# Crystals that contain antimony: estimated Vickers hardness, density and mean nearest-neighbour distance

The estimated Vickers hardness, density and mean nearest-neighbour distance of 13 crystals that contain antimony are given in the table below. None of these values is measured: each was calculated with PBEsol in VASP 6.6.1.

| crystal | estimated Vickers hardness (GPa) | density (g/cm³) | mean nearest-neighbour distance (Å) |
|---|---|---|---|
| In4Sb2AsP (R3m) | 3.4 | 5.48 | 2.6710 |
| Al2In2Sb3As (Pm) | 3.6 | 4.99 | 2.6358 |
| Ga4In3Sb7 (R3m) | 3.7 | 5.61 | 2.6938 |
| Ga2In2Sb3P (Amm2) | 3.8 | 5.45 | 2.5829 |
| GaIn5SbAs5 (P3m1) | 3.9 | 5.57 | 2.6112 |
| Al2InSb3 (P3m1) | 3.9 | 4.77 | 2.6907 |
| Ga2InSb3 (I-4m2) | 3.9 | 5.61 | 2.6858 |
| AlGaInSb3 (Cm) | 4.0 | 5.20 | 2.6796 |
| Ga4Sb2AsP (P-42m) | 5.6 | 5.26 | 2.4724 |
| Ga2SbP (P-4m2) | 5.9 | 5.04 | 2.4583 |
| Al4SbP3 (P-43m) | 6.0 | 2.98 | 2.4238 |
| InB2Sb2As (Imm2) | 8.3 | 6.07 | 2.2399 |
| AlB2SbP2 (I-4m2) | 11.5 | 3.90 | 2.1349 |

Broadly speaking, the estimated Vickers hardness falls as the mean nearest-neighbour distance rises, though there are some exceptions. One exception concerns Al2InSb3 and Al2In2Sb3As. The mean nearest-neighbour distance is larger for Al2InSb3 (2.6907 Å) than for Al2In2Sb3As (2.6358 Å), while the estimated Vickers hardness of Al2InSb3, at 3.9 GPa, is higher than that of Al2In2Sb3As, at 3.6 GPa.